### Table of elastic constant C44 and mean nearest-neighbour distance for crystals that contain silicon

Listed below are 11 crystals that contain silicon together with their elastic constant C44 and mean nearest-neighbour distance, as obtained from calculations with PET-OMat-S in UPET.

\begin{tabular}{lrrr}
\hline
crystal & structure & C44 (GPa) & mean nearest-neighbour distance (Å) \\
\hline
Si3N4 & Fd-3m & 325.27 & 1.816 \\
Zr2Si3C5 & P3m1 & 11.76 & 1.971 \\
Ni2PtIrSi2 & P3m1 & 48.35 & 2.355 \\
CoRu3Si8 & Pm-3m & 55.09 & 2.372 \\
Co4Mo4SiGe3 & P-43m & 62.45 & 2.419 \\
LuMnCoSi2 & I-4m2 & 82.27 & 2.447 \\
CuSi2 & I4/mcm & 7.09 & 2.455 \\
CoPdSi2 & P4/mmm & 17.76 & 2.480 \\
NbMoSi2 & R-3m & 97.94 & 2.520 \\
ZrHfCu2Si4 & P4mm & 99.10 & 2.551 \\
HfSiS & P4/nmm & 89.05 & 2.602 \\
\hline
\end{tabular}

Of all crystals listed, Si3N4 shows the highest elastic constant C44 (325.27 GPa). At the other end of the range stands CuSi2, with 7.09 GPa. Knowledge of the elastic constant C44 of a crystal in this table gives little indication of its mean nearest-neighbour distance.